Calculations with vdW-DF-C09 in SIESTA gave the band gaps of 6 crystals of space group Cm that contain oxygen, which the table reports. Before these calculations, all structures had been relaxed with PBEsol. The mean atomic mass follows from the chemical formula and is not a result of the calculations.

| crystal | mean atomic mass (u) | band gap (eV) |
|---|---|---|
| TaNbO5 | 50.6 | 1.9 |
| GaInO3 | 46.5 | 1.4 |
| Mg2GeSe2O2 | 44.5 | 0.6 |
| ZrTi3O8 | 30.2 | 2.3 |
| FeHO2 | 22.2 | 0.0 |
| CrHO2 | 21.3 | 1.5 |

The mean atomic mass and the band gap appear unrelated in these data. In the table, the band gap of ZrTi3O8 (2.3 eV) is the largest, and that of FeHO2 (0.0 eV) the smallest.